## Computed maximum shift of a host atom, outward shift of the neighbours and density of states near the Fermi level for a set of point defects in crystals that contain carbon

We begin with a table of 12 point defects in crystals that contain carbon and their maximum shift of a host atom, outward shift of the neighbours and density of states near the Fermi level. The values come from calculations with r2SCAN, carried out in VASP.

| crystal | crystal structure | defect | max. shift of a host atom (Å) | mean outward shift of neighbours (Å) | DOS within 0.4 eV of the Fermi level (states/eV per atom) |
|---|---|---|---|---|---|
| SiC | Imm2 | Si-on-C antisite (site 3 of 3), cell of 30 atoms | 0.518 | 0.3 | 0.127 |
| Zr2Hf2C3N | R-3m | Hf vacancy, cell of 31 atoms | 0.145 | 0.1 | 0.183 |
| ZrHf3C2N2 | I4/mmm | Hf vacancy (next to 2 C and 4 N), cell of 31 atoms | 0.119 | 0.1 | 0.168 |
| ZrTa5C6 | P-3m1 | Ta vacancy (site 1 of 3), cell of 35 atoms | 0.098 | 0.1 | 0.258 |
| Zr3Ta3Al2C4 | P-3m1 | Zr vacancy (6-fold site), cell of 35 atoms | 0.094 | 0.1 | 0.319 |
| Ti3CN2 | P-3m1 | C vacancy, cell of 23 atoms | 0.073 | 0.1 | 0.375 |
| TiC | rock salt | Ti vacancy, cell of 31 atoms | 0.066 | 0.1 | 0.226 |
| Zr2TaC3 | P-3m1 | Zr-on-Ta antisite, cell of 24 atoms | 0.050 | 0.1 | 0.204 |
| Hf4CN3 | Cmmm | N vacancy (site 1 of 2), cell of 31 atoms | 0.028 | 0.0 | 0.249 |
| ZrTi2CN2 | I4mm | N-on-C antisite, cell of 30 atoms | 0.032 | 0.0 | 0.325 |
| TaW2CN2 | P3m1 | N vacancy (next to 3 Ta and 3 W), cell of 23 atoms | 0.053 | 0.0 | 0.283 |
| TaWC2 | Pmm2 | W-on-Ta antisite, cell of 32 atoms | 0.032 | 0.0 | 0.523 |

The maximum shift of a host atom ranges from 0.028 Å for the N vacancy in Hf4CN3 to 0.518 Å for the Si-on-C antisite in SiC. There is a tendency in the table for the maximum shift of a host atom to be larger where the outward shift of the neighbours is larger. We should not read too much into this tendency. For the Zr-on-Ta antisite in Zr2TaC3 the outward shift of the neighbours is 0.1 Å and for the N vacancy in TaW2CN2 it is 0.0 Å, so the Zr-on-Ta antisite in Zr2TaC3 has the larger outward shift of the neighbours. Its maximum shift of a host atom, however, is smaller, at 0.050 Å against 0.053 Å.